This table holds the effective hole mass, band gap and effective electron mass of 17 crystals of three elements, calculated with WC in PySCF 2.15.1. The geometries come from an earlier relaxation with PBEsol.

<table>
<tr><th>crystal</th><th>structure</th><th>hole mass (mₑ)</th><th>band gap (eV)</th><th>electron mass (mₑ)</th></tr>
<tr><td>K4Br3Cl</td><td>Im-3m</td><td>1.03</td><td>4.21</td><td>0.33</td></tr>
<tr><td>AlBN2</td><td>P3m1</td><td>0.82</td><td>4.14</td><td>0.49</td></tr>
<tr><td>GaAl3N4</td><td>P-43m</td><td>0.95</td><td>3.33</td><td>0.49</td></tr>
<tr><td>Sc3AlN4</td><td>P-43m</td><td>1.91</td><td>2.45</td><td>0.49</td></tr>
<tr><td>Cs2PtCl6</td><td>Fm-3m</td><td>3.34</td><td>1.98</td><td>0.88</td></tr>
<tr><td>SiSn3C4</td><td>P-43m</td><td>0.50</td><td>1.74</td><td>1.56</td></tr>
<tr><td>Al4As3P</td><td>P-43m</td><td>0.26</td><td>1.35</td><td>0.37</td></tr>
<tr><td>HfPtGe</td><td>half-Heusler</td><td>0.33</td><td>1.28</td><td>0.94</td></tr>
<tr><td>Al2AsP</td><td>R3m</td><td>0.27</td><td>1.26</td><td>0.30</td></tr>
<tr><td>ScInN2</td><td>P-4m2</td><td>1.09</td><td>1.24</td><td>0.27</td></tr>
<tr><td>InBN2</td><td>P3m1</td><td>0.38</td><td>0.84</td><td>0.18</td></tr>
<tr><td>Tl3AsS3</td><td>R3m</td><td>0.35</td><td>0.65</td><td>0.30</td></tr>
<tr><td>Cd2SeS</td><td>P-4m2</td><td>0.18</td><td>0.63</td><td>0.07</td></tr>
<tr><td>Al2SbAs</td><td>P-4m2</td><td>0.18</td><td>0.59</td><td>0.12</td></tr>
<tr><td>In2TeS</td><td>Pmn2_1</td><td>0.41</td><td>0.48</td><td>0.18</td></tr>
<tr><td>Zn2TeSe</td><td>P3m1</td><td>0.19</td><td>0.40</td><td>0.08</td></tr>
<tr><td>Al3Sb2As</td><td>P3m1</td><td>0.18</td><td>0.39</td><td>0.10</td></tr>
</table>

On the whole, the effective electron mass is larger where the band gap is larger. One pair that does not fit is K4Br3Cl (band gap 4.21 eV, effective electron mass 0.33 mₑ) and HfPtGe (band gap 1.28 eV, effective electron mass 0.94 mₑ). The band gap of K4Br3Cl is larger, and still its effective electron mass is smaller. Of all entries, SiSn3C4 comes out with the largest effective electron mass (1.56 mₑ). The smallest effective electron mass is that of Cd2SeS, at 0.07 mₑ.

WC usually underestimates band gaps compared with measurement.